Computed formation energy, density and volume per atom of crystals that contain antimony

The following values are calculated, not measured: formation energy, density and volume per atom for 9 crystals that contain antimony, obtained with PBEsol+D3 in SIESTA. Note that the mean atomic mass column comes from the chemical formula, not from the calculations.

\begin{tabular}{lrrrr}
\hline
crystal & formation energy (eV/atom) & density (g/cm³) & volume per atom (Å³) & mean atomic mass (u) \\
\hline
In6SbAs2P3 (Cm) & -0.15 & 5.29 & 27.573 & 87.79 \\
Ga5Sb4As (I-4) & -0.15 & 5.54 & 27.272 & 91.06 \\
Ga2SbAs (P3m1) & -0.18 & 5.43 & 25.685 & 84.03 \\
Sb4Se5S (Cm) & -0.30 & 5.94 & 25.571 & 91.40 \\
Sb4Se3S3 (Cm) & -0.34 & 5.53 & 24.607 & 82.01 \\
Sb4SeS5 (Cm) & -0.38 & 5.12 & 23.565 & 72.63 \\
Al6SbAs3P2 (Cm) & -0.40 & 3.43 & 22.998 & 47.53 \\
Al6SbAs2P3 (Cm) & -0.43 & 3.24 & 22.470 & 43.87 \\
Ga6SbAs2P3 (Cm) & -0.30 & 4.87 & 22.222 & 65.24 \\
\hline
\end{tabular}

Crystals with a higher formation energy tend to have a higher mean atomic mass as well, although the trend is not strict. Compare In6SbAs2P3 with Sb4Se5S. The formation energy is −0.15 eV/atom for In6SbAs2P3 and −0.30 eV/atom for Sb4Se5S, so it is higher for In6SbAs2P3, yet the mean atomic mass of In6SbAs2P3, 87.79 u, is lower than the 91.40 u of Sb4Se5S. Averaged over the 3 crystals that contain gallium, the formation energy is −0.21 eV/atom. For the rest of the table the mean is −0.33 eV/atom.